## Calculated mean nearest-neighbour distance and minimum direct gap of crystals that contain iodine

For 20 crystals that contain iodine, we calculated mean nearest-neighbour distance and minimum direct gap with PBE+D3(BJ) in CP2K 2026.2. The results are in the table.

| crystal | structure | mean nearest-neighbour distance (Å) | minimum direct gap (eV) |
|---|---|---|---|
| Cs6IBrO2 | P4/mmm | 3.171 | 0.19 |
| CsSnIBr2 | Amm2 | 3.200 | 0.30 |
| Zn2PI | P3m1 | 2.414 | 0.79 |
| K3IO | Pm-3m | 2.858 | 1.11 |
| SrCaPI | Pmm2 | 2.862 | 1.13 |
| AgI | P4/nmm | 2.892 | 1.28 |
| ZnAl2P2I2 | Fmm2 | 2.420 | 1.37 |
| ZnHgI4 | P-4m2 | 2.751 | 1.50 |
| Ca4BiI5 | I4/mmm | 3.125 | 1.82 |
| Ca2PI | R-3m | 2.949 | 1.82 |
| Sr2IN | R-3m | 2.846 | 1.91 |
| LiBiI4 | C2/m | 3.001 | 2.08 |
| Ca4PI5 | I4/mmm | 2.972 | 2.25 |
| CdI2 | P-3m1 | 3.017 | 2.36 |
| CdI2 | R3m | 3.017 | 2.64 |
| NaMgHI2 | P2/m | 2.640 | 2.96 |
| BaHI | P4/nmm | 2.992 | 3.19 |
| MgI2 | CdI2 type | 2.940 | 3.48 |
| LaIO | P4/nmm | 2.760 | 3.68 |
| BaICl | P4/nmm | 3.288 | 4.00 |

Knowing the minimum direct gap of a crystal here does not tell much about its mean nearest-neighbour distance. The mean nearest-neighbour distance is largest for BaICl, with 3.288 Å, and smallest for Zn2PI, with 2.414 Å.